This table collects calculated net spin moment per atom, work function and density of states near the Fermi level for 10 films that contain nickel, obtained with vdW-DF2 in SIESTA 5.4.2. These calculations start from structures relaxed with another method, PBEsol.

| crystal | crystal structure | film | net moment per atom (μB) | work function (eV) | DOS within 0.2 eV of the Fermi level (states/eV per atom) |
|---|---|---|---|---|---|
| MnNi(110) | CsCl type | 6.1 Å | 2.17 | 4.4 | 0.703 |
| Fe3Ni2(0001) | R-3m | 4.0 Å | 1.95 | 4.6 | 1.125 |
| Fe2CoNi(110) | Pmmm | 6.1 Å | 1.91 | 4.8 | 1.071 |
| MnFe2NiPt2(110) | P4/mmm | 7.6 Å | 1.85 | 4.7 | 0.857 |
| Co4Ni(100) | C2/m | 7.1 Å | 1.49 | 4.5 | 1.099 |
| Co2Ni(0001) | CdI2 type | 6.0 Å | 1.33 | 5.1 | 1.351 |
| Co3Ni2Ru(11-20) | P3m1 | 7.6 Å | 1.07 | 4.3 | 1.391 |
| CoNiPd(11-20) | P3m1 | 3.9 Å | 1.00 | 4.6 | 1.371 |
| NiPd(10-10) | R-3m | 4.6 Å | 0.55 | 5.1 | 1.530 |
| Ni3Cu2(0001) | – | 10 Å, Cu at the surface | 0.32 | 5.0 | 1.214 |

In this table, the density of states near the Fermi level tends to fall as the net spin moment per atom rises. The tendency does not hold for Co3Ni2Ru(11-20) and Ni3Cu2(0001). With 1.07 μB against 0.32 μB, Co3Ni2Ru(11-20) leads in net spin moment per atom, while its density of states near the Fermi level of 1.391 states/eV per atom is higher than the 1.214 states/eV per atom of Ni3Cu2(0001).